Calculated maximum zone-centre phonon frequency without LO shift and minimum optical phonon frequency for crystals of three elements

For 12 crystals of three elements we calculated the maximum zone-centre phonon frequency without LO shift and minimum optical phonon frequency with MACE-MPA-0, using MACE 0.3.16, and the results are collected in the following table. We list the mean atomic mass for reference. It is worked out from the formula, not from the calculations.

| crystal | structure | mean atomic mass (u) | max. phonon at Γ, no LO shift (cm⁻¹) | min. optical phonon at Γ (cm⁻¹) |
|---|---|---|---|---|
| Ti3CN2 | C2/c | 31 | 683.72 | 177.28 |
| Mg3SnO4 | Cmmm | 32 | 541.15 | -92.64 |
| SnSiO4 | P-6m2 | 35 | 1125.07 | -133.21 |
| Si14GeSn | P-42m | 37 | 421.39 | 86.94 |
| Ga3ClO4 | P4/mmm | 39 | 688.73 | -183.18 |
| HfSiO4 | Cmmm | 45 | 834.30 | 145.16 |
| Y2PdO4 | I4/mmm | 50 | 652.51 | -119.23 |
| La5AlO9 | R3 | 58 | 632.48 | 47.98 |
| CoIr2Si6 | P-3m1 | 68 | 356.01 | 56.71 |
| BaHfAl4 | F-43m | 71 | 324.54 | 81.24 |
| Sc5CoSb3 | P6_3/mcm | 72 | 215.85 | 28.20 |
| HfCo2Cu | P3m1 | 90 | 225.12 | 42.31 |

Of the crystals in the table, SnSiO4 has the highest maximum zone-centre phonon frequency without LO shift, at 1125.07 cm⁻¹, and Sc5CoSb3 has the lowest maximum zone-centre phonon frequency without LO shift, at 215.85 cm⁻¹. As a rule of thumb for this table, the maximum zone-centre phonon frequency without LO shift is lower in crystals whose mean atomic mass is higher. Not every pair fits. HfSiO4 has a mean atomic mass of 45 u and Mg3SnO4 one of 32 u, so the mean atomic mass of HfSiO4 is higher, but the maximum zone-centre phonon frequency without LO shift of HfSiO4 is higher: 834.30 cm⁻¹, compared with 541.15 cm⁻¹ for Mg3SnO4. If we split the table, the 3 crystals that contain cobalt come to a mean maximum zone-centre phonon frequency without LO shift of 265.66 cm⁻¹, compared with 655.99 cm⁻¹ for the others.

Negative values in the phonon table should be read as imaginary frequencies, and any imaginary frequency tells us the structure is not stable in the form given here.